Table: distance to the site's neighbours, change in volume per atom and substitution energy for molybdenum-doped crystals

The table below gives the distance to the site's neighbours, change in volume per atom and substitution energy of 7 molybdenum-doped crystals, all calculated with r2SCAN in VASP.

| crystal | crystal structure | defect | mean distance to neighbours (Å) | change in volume (%) | substitution energy (eV) |
|---|---|---|---|---|---|
| HfTa2C3 | I4/mmm | Mo-doped, cell of 30 atoms | 2.249 | -1.1 | 2.422 |
| HfNbC2 | R-3m | Mo-doped, cell of 28 atoms | 2.250 | -0.6 | 1.486 |
| TaV2 | cubic Laves | Mo-doped, cell of 24 atoms | 2.967 | -0.7 | 0.044 |
| Hf2NbCN2 | P3m1 | Mo-doped, cell of 24 atoms | 2.295 | -0.7 | 3.109 |
| Au | fcc | Mo-doped, cell of 27 atoms | 2.903 | 0.2 | 1.340 |
| VCu3S4 | I-42m | Mo-doped, cell of 32 atoms | 2.250 | 0.7 | 1.309 |
| ZrTi2 | P-6m2 | Mo-doped, cell of 36 atoms | 2.912 | -1.0 | 0.128 |

Crystals with a larger distance to the site's neighbours mostly have a lower substitution energy, though not without exceptions. An exception is Mo-doped Hf2NbCN2: its distance to the site's neighbours is larger than that of Mo-doped HfNbC2 (2.295 Å against 2.250 Å), yet its substitution energy is higher (3.109 eV against 1.486 eV). Split the table by whether the crystals contain carbon: the 3 that do average 2.339 eV in substitution energy, the others 0.705 eV. Of the crystals in the table, Mo-doped Hf2NbCN2 has the highest substitution energy, 3.109 eV, and Mo-doped TaV2 the lowest substitution energy, 0.044 eV.

These are neutral defects. The reference for the exchanged atoms is the pure elements.